Lattice parameter c, density and bulk modulus for a set of crystals of space group P6mm

The lattice parameter c, density and bulk modulus given here for 10 crystals of space group P6mm are calculated values, obtained with PET-OMat-S in UPET.

<table>
<tr><th>crystal</th><th>c (Å)</th><th>density (g/cm³)</th><th>bulk modulus (GPa)</th></tr>
<tr><td>HfCo6SiGe5</td><td>7.7655</td><td>9.071</td><td>177</td></tr>
<tr><td>ZrCo6SiGe5</td><td>7.7714</td><td>8.167</td><td>173</td></tr>
<tr><td>YHf3Mn3Ge6</td><td>8.4142</td><td>8.769</td><td>101</td></tr>
<tr><td>Sr2Zn5Ag5</td><td>8.7957</td><td>6.920</td><td>58</td></tr>
<tr><td>YV3Mn3Ge6</td><td>8.3034</td><td>7.154</td><td>136</td></tr>
<tr><td>YTa3Mn3Ge6</td><td>8.4260</td><td>9.376</td><td>125</td></tr>
<tr><td>VCo6Si3Ge3</td><td>7.5789</td><td>7.356</td><td>181</td></tr>
<tr><td>Ni2HgSn</td><td>8.7889</td><td>10.314</td><td>104</td></tr>
<tr><td>ZrCo6Si5Ge</td><td>7.5659</td><td>6.866</td><td>194</td></tr>
<tr><td>TiCo6Si3Ge3</td><td>7.6122</td><td>7.265</td><td>184</td></tr>
</table>

The bulk modulus ranges from 58 GPa for Sr2Zn5Ag5 to 194 GPa for ZrCo6Si5Ge. In most cases, the lattice parameter c is smaller where the bulk modulus is higher. One departure is seen for YTa3Mn3Ge6, whose bulk modulus of 125 GPa is higher than the 101 GPa of YHf3Mn3Ge6, while its lattice parameter c of 8.4260 Å is larger than the 8.4142 Å of YHf3Mn3Ge6. The mean bulk modulus is 182 GPa among the 5 crystals that contain silicon and 105 GPa among the others.